Results for crystals of space group I4/mmm that contain molybdenum: density and volume per atom

MACE-MPA-0 calculations in MACE gave the density and volume per atom listed here for 7 crystals of space group I4/mmm that contain molybdenum. Unlike the other columns, the mean atomic mass followed directly from the formula.

```
crystal   density (g/cm³)  volume per atom (Å³)  mean atomic mass (u)
MoPb2               12.56                 22.49                170.12
RuMo4               10.28                 15.66                 96.97
Mo                   9.99                 15.95                 95.95
MoAs2                8.48                 16.05                 81.93
Ti2RuMo2             8.34                 15.49                 77.74
TiMoGe               7.55                 15.86                 72.15
HfMo3N4              9.99                 10.85                 65.30
```

In most pairs of crystals, the one with the higher density also had the higher mean atomic mass. HfMo3N4 and Ti2RuMo2 did not fit the tendency. HfMo3N4 had the higher density, 9.99 g/cm³ against 8.34 g/cm³, and still the lower mean atomic mass, 65.30 u against 77.74 u. Although the atoms of Ti2RuMo2 were heavier on average than those of HfMo3N4, Ti2RuMo2 was the less dense of the two, because its atoms took up more room (15.49 Å³ per atom against 10.85 Å³). Since density is the mean atomic mass divided by the volume per atom, this accounts for the difference. Of the crystals listed, MoPb2 had the highest density, 12.56 g/cm³, and TiMoGe the lowest density, 7.55 g/cm³.